Computed net spin moments per atom for crystals that contain iron

Using optB88-vdW as implemented in VASP, we computed the net spin moments per atom of 12 crystals that contain iron. The table below summarizes these values. Before these calculations, the structures had been relaxed with PBEsol. No calculation is needed for the mean atomic mass, which follows from the formula of each crystal.

```
crystal         structure  net moment per atom (μB)  mean atomic mass (u)
Fe3Co2Pt           P4/mmm                       1.9                 80.08
Fe2Co3Ni3Pd          P31m                       1.3                 63.44
FeCo3Ni3Pd2          P31m                       1.1                 69.06
Fe3Co2Pd           P4/mmm                       2.0                 65.30
Fe3Co2Ni           P4/mmm                       2.0                 57.35
MnFe2Ni12Pt          R-3m                       1.0                 66.63
ZrFe2         cubic Laves                       0.9                 67.64
Fe2Si            P6_3/mmc                       1.0                 46.59
Fe2PtRu            P4/mmm                       0.0                101.96
MnFe2Ni6Pd3            Pm                       1.2                 69.84
Fe5Co6CuPt2          P4mm                       1.7                 77.61
MnFeCoNi6Pd3           Pm                       1.1                 70.09
```

The net spin moment per atom does not follow the mean atomic mass in any evident way across this set. For the 7 crystals that contain cobalt, the mean net spin moment per atom comes to 1.6 μB, against 0.8 μB for all others.